Calculated outward shift of the neighbours and defect formation energy of silicon vacancies

For 11 silicon vacancies, we calculated the outward shift of the neighbours and defect formation energy with r2SCAN, using GPAW, and the results are collected in the table below.

| crystal | crystal structure | defect | mean outward shift of neighbours (Å) | defect formation energy (eV) |
|---|---|---|---|---|
| SiC | P6_3mc | Si vacancy (site 3 of 3), cell of 47 atoms | 0.26 | 7.26 |
| V3Si | Pm-3n | Si vacancy, cell of 31 atoms | 0.04 | 5.15 |
| SiGe | I-4m2 | Si vacancy (next to 2 Ge and 2 Si), cell of 29 atoms | -0.21 | 3.56 |
| Si5Ge3 | Cmm2 | Si vacancy (site 3 of 3), cell of 31 atoms | -0.24 | 3.52 |
| Si5Ge7 | R3 | Si vacancy (site 3 of 5), cell of 23 atoms | -0.25 | 3.22 |
| Si4Ge3 | Cm | Si vacancy (site 2 of 8), cell of 27 atoms | -0.16 | 3.07 |
| Si3Ge | P3m1 | Si vacancy (next to 3 Ge and 1 Si), cell of 35 atoms | -0.13 | 2.88 |
| SiGe2 | C2/m | Si vacancy (next to 4 Ge), cell of 23 atoms | -0.12 | 2.59 |
| Si2GeSn | P3m1 | Si vacancy (next to 1 Ge and 3 Sn), cell of 35 atoms | -0.30 | 1.41 |
| SrSi2 | P4_132 | Si vacancy, cell of 23 atoms | -0.01 | 0.47 |
| Si4GeC3 | Amm2 | Si vacancy (next to 3 C), cell of 31 atoms | 0.08 | -0.60 |

- No clear connection between the defect formation energy and the outward shift of the neighbours emerges from these values.
- The 8 crystals that contain germanium have a mean outward shift of the neighbours of -0.17 Å, while the others average 0.10 Å.
- Among these crystals, the Si vacancy in SiC has the largest outward shift of the neighbours at 0.26 Å, while the Si vacancy in Si2GeSn has the smallest at -0.30 Å.

All defects considered are neutral, with energies given for atoms exchanged with the pure elements.